We ran MACE-MPA-0 calculations in MACE 0.3.16 on 13 crystals of space group Imm2, and the table shows the resulting volume per atom, maximum zone-centre phonon frequency without LO shift, minimum optical phonon frequency and density.

| crystal | volume per atom (Å³) | max. phonon at Γ, no LO shift (cm⁻¹) | min. optical phonon at Γ (cm⁻¹) | density (g/cm³) |
|---|---|---|---|---|
| Al2InSb3 | 31.76 | 285.9 | 52.06 | 4.65 |
| Ba3In2Te3O3 | 30.27 | 548.3 | −122.47 | 5.35 |
| AlGa4Sb5 | 29.82 | 284.0 | 46.09 | 5.09 |
| Sn5Se2S3 | 27.55 | 226.0 | −33.46 | 5.11 |
| GaIn2P3 | 24.74 | 331.7 | 73.99 | 4.39 |
| Al2GaAsP2 | 21.61 | 415.4 | 104.81 | 3.34 |
| Si5Ge4C | 19.21 | 517.7 | 73.38 | 3.83 |
| Cd2ReC2 | 18.62 | 524.4 | −184.72 | 7.76 |
| Ga2In3AsN4 | 16.07 | 556.5 | 32.33 | 6.35 |
| Al7CoW4 | 14.58 | 331.0 | 44.76 | 9.33 |
| TiWSi2 | 14.51 | 281.4 | −129.87 | 8.23 |
| Hf2Ti2WN5 | 10.67 | 527.9 | −56.05 | 11.00 |
| ZrNb2V2N5 | 10.44 | 528.8 | −146.63 | 7.14 |

Sorting the table by volume per atom shows the density mostly falling, so crystals with a larger volume per atom usually have a lower density. One exception to this is Ba3In2Te3O3, which has a larger volume per atom than Si5Ge4C (30.27 Å³ against 19.21 Å³), yet its density of 5.35 g/cm³ is higher than the 3.83 g/cm³ of Si5Ge4C. Although Ba3In2Te3O3 has the larger volume per atom, it is the denser of the two because its atoms are heavier on average, with a mean atomic mass of 97.49 u against 44.30 u for Si5Ge4C. Since density is the mean atomic mass divided by the volume per atom, this is enough to explain the difference. Of all the crystals in the table, Al2InSb3 has the largest volume per atom at 31.76 Å³, while ZrNb2V2N5 has the smallest at 10.44 Å³. Any row of the table that contains a negative frequency marks an imaginary mode, and a structure with such a mode is not stable in the arrangement shown. Whether all of these crystals can be made is not something these calculations can answer, and some of them exist only on paper.